For 17 crystals that contain titanium, the density of states near the Fermi level and density below were calculated with revPBE in SIESTA 5.4.2.

```
crystal        structure  DOS within 0.2 eV of the Fermi level (states/eV per atom)  density (g/cm³)
TiNi           CsCl type                                                       1.43              6.4
Ti4MoN5            P-6m2                                                       0.79              5.9
TiZn2Ni2Au          P4mm                                                       0.77              9.7
TiAlCoPt            Pmmm                                                       0.66              9.5
TiWO4               Cmmm                                                       0.65              7.3
TiSi                Cmmm                                                       0.60              4.2
Ti2N              rutile                                                       0.51              4.8
HfTi3P3C             R3m                                                       0.49              5.9
TiN          zinc blende                                                       0.45              4.2
TiVCN                R3m                                                       0.44              5.4
ZrTi2NbN4           P4mm                                                       0.43              6.5
ZrTi3Si2Ge2           Pm                                                       0.42              5.4
ZrHfTi2N4           P4mm                                                       0.41              7.9
TiSiGe              F222                                                       0.38              5.3
TiMn2Mo          Heusler                                                       0.37              7.8
TiNiSiGe          Pmn2_1                                                       0.35              6.0
Sc2TiAgN4          P-6m2                                                       0.20              4.6
```

The density of states near the Fermi level ranges from 0.20 states/eV per atom for Sc2TiAgN4 to 1.43 states/eV per atom for TiNi. No clear trend links density and density of states near the Fermi level across these crystals. The 3 crystals that contain nickel have a mean density of states near the Fermi level of 0.85 states/eV per atom, the others one of 0.49 states/eV per atom.